Point defects in crystals that contain tungsten: defect formation energy and maximum shift of a host atom

For 13 point defects in crystals that contain tungsten, the table gives the defect formation energy and maximum shift of a host atom as PET-OMAD-S calculations in UPET yield them.

\begin{tabular}{lrrrr}
\hline
crystal & crystal structure & defect & defect formation energy (eV) & max. shift of a host atom (Å) \\
\hline
TaWCN & Pmm2 & N-on-C antisite, cell of 32 atoms & -0.90 & 0.01 \\
HfWCN & P3m1 & H interstitial, cell of 37 atoms & -0.03 & 0.06 \\
WB2 & P6\_3/mmc & B vacancy (site 3 of 3), cell of 47 atoms & 0.06 & 0.09 \\
WMoB4 & P-3m1 & B vacancy (site 4 of 4), cell of 47 atoms & 0.54 & 0.08 \\
Ru6WMo & P-6m2 & Mo-on-Ru antisite (site 2 of 2), cell of 24 atoms & 0.54 & 0.05 \\
VW2N3 & P-6m2 & N vacancy (next to 6 W), cell of 23 atoms & 0.92 & 0.04 \\
WMo2Ge6 & C2/m & W-on-Ge antisite (next to 5 Ge, 3 Mo and 2 W), cell of 27 atoms & 2.15 & 0.07 \\
TiWSi4 & F222 & Ti vacancy, cell of 35 atoms & 3.27 & 0.12 \\
W3Mo & Cmmm & Mo vacancy, cell of 35 atoms & 3.36 & 0.03 \\
WSiC2 & R3m & Si vacancy, cell of 27 atoms & 4.30 & 0.26 \\
WC & WC type & N interstitial, −1.5\% biaxial strain in the (0001) plane, cell of 37 atoms & 4.41 & 0.60 \\
WP2 & C2/m & W interstitial, cell of 37 atoms & 5.26 & 0.43 \\
W & bcc & W interstitial, cell of 33 atoms & 12.40 & 0.54 \\
\hline
\end{tabular}

The maximum shift of a host atom ranges from 0.01 Å for the N-on-C antisite in TaWCN to 0.60 Å for the N interstitial in WC. On the whole, the maximum shift of a host atom grows with the defect formation energy: where the defect formation energy is higher, the maximum shift of a host atom is mostly larger too. The Mo vacancy in W3Mo and the B vacancy in WB2 run against this trend: the Mo vacancy in W3Mo has the higher defect formation energy (3.36 eV against 0.06 eV), yet its maximum shift of a host atom is smaller, 0.03 Å against 0.09 Å. Of the crystals in the table, 3 contain nitrogen. Their mean maximum shift of a host atom is 0.04 Å, against 0.23 Å for the remainder. These energies describe neutral defects, for atoms exchanged with the pure elements.